# Calculated distance to the site's neighbours, change in volume per atom and substitution energy for point defects in crystals that contain germanium

The rows hold 11 point defects in crystals that contain germanium. Their distance to the site's neighbours, change in volume per atom and substitution energy are calculated values, obtained with MACE-MPA-0+D3(BJ) in MACE.

| crystal | crystal structure | defect | mean distance to neighbours (Å) | change in volume (%) | substitution energy (eV) |
|---|---|---|---|---|---|
| Si3GeO8 | Cmmm | Sb-doped, cell of 24 atoms | 1.987 | 7.7 | 5.42 |
| GeSnO4 | P2/c | Cl-doped, cell of 24 atoms | 2.354 | 5.9 | 3.41 |
| Si3Ge3N8 | R3 | Bi-doped, cell of 28 atoms | 2.182 | 4.9 | 3.38 |
| Mg4GeSnO8 | P3m1 | Ag-doped, cell of 28 atoms | 2.328 | 3.1 | 5.99 |
| Ge3N4 | I-43d | O-doped, cell of 28 atoms | 1.959 | 1.0 | −1.83 |
| SiGe | R-3m | Ga-doped, cell of 28 atoms | 2.409 | 0.5 | 0.19 |
| SiGeO4 | I4_1md | Ga-doped, cell of 36 atoms | 1.938 | 0.2 | 0.62 |
| ZnGeO3 | R-3 | Cu-doped, cell of 40 atoms | 2.029 | −0.1 | 2.42 |
| BaHgGeSe4 | Ama2 | Si-doped, cell of 28 atoms | 2.301 | −0.5 | −0.60 |
| MgGeP2 | Pna2_1 | Si-doped, cell of 32 atoms | 2.244 | −0.7 | −0.54 |
| CdGeAs2 | I-42d | Si-doped, cell of 32 atoms | 2.374 | −0.8 | −0.15 |

Across these rows, change in volume per atom and distance to the site's neighbours vary without a clear pattern. The distance to the site's neighbours of Ga-doped SiGe is the largest here, at 2.409 Å. That of Ga-doped SiGeO4 is the smallest, at 1.938 Å. The defects are neutral. Their energies are for atoms exchanged with the pure elements.